Here are 10 crystals of two elements. The columns show Young's modulus and elastic constant C13. These are calculated values. The method is GFN1-xTB, and the program is tblite.

| crystal | Young's modulus (GPa) | C13 (GPa) |
|---|---|---|
| SiSn2 (P3m1) | 50 | 40.73 |
| Ge5C3 (P3m1) | 64 | 18.24 |
| AlP (R-3m) | 68 | 35.83 |
| Si5Ge7 (P3) | 95 | 40.55 |
| Si7Sn (P-4m2) | 100 | 62.47 |
| GeC (P3m1) | 266 | 67.66 |
| BP (R-3m) | 299 | 67.16 |
| BAs (wurtzite) | 310 | 38.22 |
| NbRu11 (R32) | 343 | 106.23 |
| BN (wurtzite) | 827 | 76.55 |

Among these crystals, NbRu11 has the highest elastic constant C13. Ge5C3 has the lowest one. The elastic constant C13 tends to follow the Young's modulus. Crystals whose Young's modulus is higher mostly have an elastic constant C13 that is higher. BAs and Si7Sn break this trend. BAs has the higher Young's modulus of the two, 310 GPa against 100 GPa. Yet its elastic constant C13 is lower: 38.22 GPa against 62.47 GPa. The same kind of exception appears with AlP and SiSn2. AlP has the higher Young's modulus of the two. It has 68 GPa, and SiSn2 has 50 GPa. The elastic constant C13 of AlP is nonetheless lower. AlP has 35.83 GPa, and SiSn2 has 40.73 GPa.